For 10 crystals of space group R-3c that contain oxygen, the table lists the mean nearest-neighbour distance and formation energy as computed with MACE-MPA-0. I ran all calculations in MACE.

| crystal | mean nearest-neighbour distance (Å) | formation energy (eV/atom) |
|---|---|---|
| NaSr3IrO6 | 2.195 | −2.234 |
| Sr3MgPtO6 | 2.185 | −2.392 |
| AgSbO3 | 2.103 | −1.038 |
| HgGeO3 | 2.031 | −1.071 |
| Ti2O3 | 2.022 | −3.029 |
| CdGeO3 | 1.996 | −1.477 |
| GdAlO3 | 1.988 | −3.421 |
| TeO3 | 1.950 | −1.009 |
| ZnGeO3 | 1.815 | −1.511 |
| CaCO3 | 1.515 | −2.458 |

I find no clear relation between the mean nearest-neighbour distance and the formation energy in this set.